# Mean nearest-neighbour distance and band gap of single layers

The mean nearest-neighbour distance and band gap of 7 single layers follow. They were calculated with GPAW 26.7.0, using PBE+D3(BJ).

```
crystal	mean nearest-neighbour distance (Å)	band gap (eV)
Tl2GePbTe2	2.81	0.000
ScCuAsCl	2.48	0.000
Pt4Te2SeS5	2.47	0.361
Hf2VS6	2.46	0.000
TaV2AsS6	2.26	0.183
MgSn3O4	2.10	2.627
ScAlO3	1.85	2.212
```

Split the table. The 3 crystals that contain sulfur average 0.181 eV in band gap. The others average 1.210 eV. In most cases a larger band gap goes with a smaller mean nearest-neighbour distance. This is a tendency, not a law. Compare Pt4Te2SeS5 and Hf2VS6. The band gap of Pt4Te2SeS5 is larger: 0.361 eV against 0.000 eV. But its mean nearest-neighbour distance is larger: 2.47 Å against 2.46 Å.